In the following table, 9 crystals of space group R3m that contain oxygen are compared by their density, minimum direct gap and mean nearest-neighbour distance, each value calculated with r2SCAN+rVV10 in the unnamed code.

| crystal | density (g/cm³) | minimum direct gap (eV) | mean nearest-neighbour distance (Å) |
|---|---|---|---|
| Mg3AlGaO6 | 3.74 | 3.8 | 1.93 |
| Al2O3 | 3.76 | 5.1 | 1.86 |
| Sc2O3 | 3.77 | 4.1 | 2.05 |
| MgZnO2 | 4.30 | 2.0 | 1.96 |
| VGa3O7 | 4.77 | 3.7 | 1.79 |
| ScZnInO4 | 5.49 | 2.3 | 2.02 |
| ZnCdO2 | 6.34 | 0.2 | 2.03 |
| InGaZnO4 | 6.45 | 1.7 | 1.98 |
| WO2 | 10.59 | 1.7 | 2.03 |

A tendency can be seen for the minimum direct gap to be smaller in crystals whose density is higher. Against this trend, WO2 has a higher density than ZnCdO2 (10.59 g/cm³ and 6.34 g/cm³), but a minimum direct gap that is larger, 1.7 eV as opposed to 0.2 eV. With 10.59 g/cm³, WO2 shows the highest density of the set, whereas Mg3AlGaO6, at 3.74 g/cm³, shows the lowest density.